The table below lists the formation energy, band gap and lattice parameter c of 7 crystals of space group Cmcm that contain nitrogen, all calculated with r2SCAN+rVV10 in VASP.

```
crystal  formation energy (eV/atom)  band gap (eV)  c (Å)
InB2N3                       −0.510            1.1  5.798
ScB2N3                       −1.077            0.6  5.239
AlB2N3                       −1.144            3.8  5.867
B3PN2                        −0.708            1.1  6.852
GaP2N3                        0.195            0.0  5.370
GaIn2N3                      −0.169            0.5  4.819
GaB2N3                       −0.842            2.9  6.059
```

Moving to entries with a larger band gap, one usually finds that the lattice parameter c is larger as well. Compared with B3PN2, AlB2N3 has a larger band gap (3.8 eV vs. 1.1 eV) and still a smaller lattice parameter c (5.867 Å vs. 6.852 Å), contrary to the trend. In AlB2N3 5.867 Å, GaB2N3 6.059 Å, InB2N3 5.798 Å, only one element changes, moving down its group, yet the lattice parameter c neither rises nor falls all the way. Among these crystals, B3PN2 has the largest lattice parameter c, 6.852 Å, and GaIn2N3 the smallest lattice parameter c, 4.819 Å.